The table lists the bulk modulus and Poisson's ratio of 12 crystals of space group R-3m. All values were calculated with EAM in LAMMPS.

```
crystal   bulk modulus (GPa)  Poisson's ratio
Cu3Pb                  176.0           0.4256
CoPt                   234.3           0.3690
Ni3Au                  131.6           0.3601
Fe4Pd                  183.0           0.3278
ZrAg                   108.6           0.3816
Fe6CoPt                212.7           0.3216
NiAgPt2                189.2           0.3696
Co4Ag3Pd               166.6           0.3525
Al3Co                   79.0           0.3095
CoNi2Pt                182.6           0.3530
FeNi2Pt2               170.6           0.3573
Cu3Ag2                 112.8           0.3742
```

For these crystals, the bulk modulus and the Poisson's ratio appear unrelated. The bulk modulus averages 197.9 GPa over the 5 crystals that contain platinum. Over the rest it averages 136.8 GPa. Of all crystals in the table, CoPt has the highest bulk modulus, at 234.3 GPa. The lowest bulk modulus belongs to Al3Co, at 79.0 GPa.